The table lists Young's modulus and elastic constant C12 for 12 crystals that contain vanadium, calculated with MACE-MPA-0 in MACE.

| crystal | Young's modulus (GPa) | C12 (GPa) |
|---|---|---|
| VCoNiSi3 (R3m) | 165.72 | 106.47 |
| V6PN2 (P-31m) | 168.98 | 152.04 |
| Li2VOsO6 (R3) | 172.66 | 78.78 |
| Ta5NbV2S12 (P321) | 178.63 | 73.16 |
| Ba2VSbO6 (P4/mmm) | 183.20 | 90.95 |
| V6PdSi (Pm-3) | 188.75 | 119.55 |
| VAlO3 (R32) | 217.65 | 181.71 |
| VFe3N (P4/mmm) | 227.06 | 130.28 |
| VCo3Si3Ge (R3) | 234.54 | 136.49 |
| Ta2VN3 (P3) | 254.36 | 245.19 |
| VAl3O6 (R3) | 283.75 | 168.18 |
| VCrWN3 (P3m1) | 332.58 | 222.82 |

The elastic constant C12 ranges from 73.16 GPa for Ta5NbV2S12 to 245.19 GPa for Ta2VN3. Where the elastic constant C12 is higher, the Young's modulus is usually higher too. The trend breaks for VCoNiSi3 and Ta5NbV2S12. Although the elastic constant C12 of VCoNiSi3 is higher, at 106.47 GPa against 73.16 GPa, its Young's modulus of 165.72 GPa is lower than the 178.63 GPa of Ta5NbV2S12. Likewise, V6PN2 has a higher elastic constant C12 than Ba2VSbO6, with 152.04 GPa against 90.95 GPa, but a lower Young's modulus, with 168.98 GPa against 183.20 GPa.

Whether every crystal here can actually be made is not settled by these calculations, and some are known only on paper.